Table of density, elastic constant C11, band gap and density of states near the Fermi level for crystals of three elements

I calculated density, elastic constant C11, band gap and density of states near the Fermi level for 12 crystals of three elements with PBE, using SIESTA. The results are collected in the table below.

```
crystal	structure	density (g/cm³)	C11 (GPa)	band gap (eV)	DOS within 0.2 eV of the Fermi level (states/eV per atom)
WSiGe	I4mm	10.7	353.8	0.000	0.2
LiWO3	R-3c	7.4	259.9	0.000	0.3
SrLi2Ga2	I4/mmm	3.6	77.7	0.000	0.3
LiCd2Ge	F-43m	6.4	44.9	0.000	0.4
W3P2C	R32	12.9	403.2	0.000	0.4
Co3PtSi4	R3	8.5	321.6	0.000	0.4
FeCu2H6	Fm-3m	5.6	131.5	0.000	0.5
ReMoP2	P-3m1	9.8	311.7	0.000	0.5
Cu2GeO4	I-42m	5.0	224.0	0.000	0.5
ZrTaCl6	Fm-3m	3.4	140.7	0.000	0.5
GaInSb2	R-3m	6.5	68.8	0.000	0.6
La3AlP	Pm-3m	4.5	126.5	0.000	0.7
```

Crystals with a higher elastic constant C11 mostly have a higher density as well. ZrTaCl6 and LiCd2Ge are an exception. ZrTaCl6 has the higher elastic constant C11 (140.7 GPa against 44.9 GPa). Yet its density is lower, at 3.4 g/cm³ against 6.4 g/cm³. Among the entries, 3 crystals contain tungsten. Their mean elastic constant C11 comes to 339.0 GPa, while the remaining crystals give 160.8 GPa.